### A survey of density of states near the Fermi level, volume per atom and formation energy in crystals that contain fluorine

For 10 crystals that contain fluorine we collect here the density of states near the Fermi level, volume per atom and formation energy, obtained from calculations with r2SCAN in VASP.

| crystal | structure | DOS within 0.2 eV of the Fermi level (states/eV per atom) | volume per atom (Å³) | formation energy (eV/atom) |
|---|---|---|---|---|
| Ag2F | CdI2 type | 0.113 | 14.83 | -0.8558 |
| K2PbIF6 | Fm-3m | 0.884 | 24.23 | -2.0590 |
| Rb2PbClF6 | Fm-3m | 0.888 | 21.73 | -2.1128 |
| Zn2PF | P-6m2 | 0.055 | 16.65 | -1.0173 |
| KPdF3 | cubic perovskite | 0.259 | 15.22 | -2.0709 |
| CuGePF | P4/mmm | 0.143 | 14.62 | -0.5825 |
| LiCu2F6 | P321 | 0.246 | 10.33 | -2.0485 |
| Cs2PbClF6 | Fm-3m | 0.947 | 22.66 | -2.1780 |
| NiHgF3 | cubic perovskite | 0.347 | 12.98 | -1.6793 |
| NaHgF2 | R-3m | 0.208 | 15.78 | -1.9389 |

As a rule, crystals with a higher density of states near the Fermi level tend to have a lower formation energy, though the tendency is not strict. One exception is CuGePF: its density of states near the Fermi level of 0.143 states/eV per atom is higher than that of Zn2PF (0.055 states/eV per atom), but its formation energy, -0.5825 eV/atom, is higher than the -1.0173 eV/atom of Zn2PF. The density of states near the Fermi level spans a range from 0.055 states/eV per atom for Zn2PF to 0.947 states/eV per atom for Cs2PbClF6.